Effective hole mass and median optical transition energy across crystals that contain zinc

Below are calculated values of the effective hole mass and median optical transition energy for 19 crystals that contain zinc. The method throughout was r2SCAN, run in VASP 6.6.1.

| crystal | structure | hole mass (mₑ) | median optical transition energy (eV) |
|---|---|---|---|
| ZnSiO3 | R3c | 1.984 | 12.71 |
| Mg5ZnO6 | P-6m2 | 2.885 | 10.90 |
| ZnGeO3 | R-3 | 2.121 | 10.66 |
| Mg4ZnCdO6 | P-3m1 | 1.328 | 10.49 |
| ZnGeO3 | R3c | 2.459 | 10.30 |
| ZnSiN2 | Pna2_1 | 1.173 | 9.50 |
| MgZnGa2In2O8 | Pm | 1.848 | 9.50 |
| Mg4ZnHgO6 | P-3m1 | 1.288 | 8.41 |
| ZnO | zinc blende | 0.501 | 7.96 |
| ZnS | P6_3mc | 0.440 | 6.84 |
| Zn3Be2TeS4 | R3m | 0.368 | 6.69 |
| Mg3ZnSe4 | P-43m | 0.488 | 6.52 |
| Mg2Zn3TeS4 | R3m | 0.422 | 6.45 |
| ZnCuAgSiSe4 | I-4 | 0.299 | 4.87 |
| ZnBeSi2As4 | I-42m | 0.213 | 4.54 |
| ZnSnP2 | I-42d | 0.185 | 4.32 |
| ZnBeSn2As4 | I-42m | 0.114 | 3.78 |
| Mg4ZnHgAs4 | P3m1 | 0.257 | 3.52 |
| Mg4ZnSnO6 | P-3m1 | 1.143 | 2.32 |

The highest median optical transition energy in the table belongs to ZnSiO3 (12.71 eV), and the lowest to Mg4ZnSnO6 (2.32 eV). Where the median optical transition energy is higher, the effective hole mass is mostly larger as well, though not in every case.

Compare Zn3Be2TeS4 and Mg4ZnSnO6. Although Zn3Be2TeS4 has the higher median optical transition energy (6.69 eV, with 2.32 eV for Mg4ZnSnO6), its effective hole mass is smaller, at 0.368 mₑ against 1.143 mₑ. The 3 crystals that contain tin have a mean median optical transition energy of 3.47 eV, against 8.12 eV for the others. Nearly matching median optical transition energy values, 10.49 eV for Mg4ZnCdO6 and 10.30 eV for ZnGeO3 (R3c), sit alongside a clear difference in effective hole mass, 1.328 mₑ against 2.459 mₑ. A caution: some of these crystals exist only on paper, and calculations like these cannot show whether they can be made.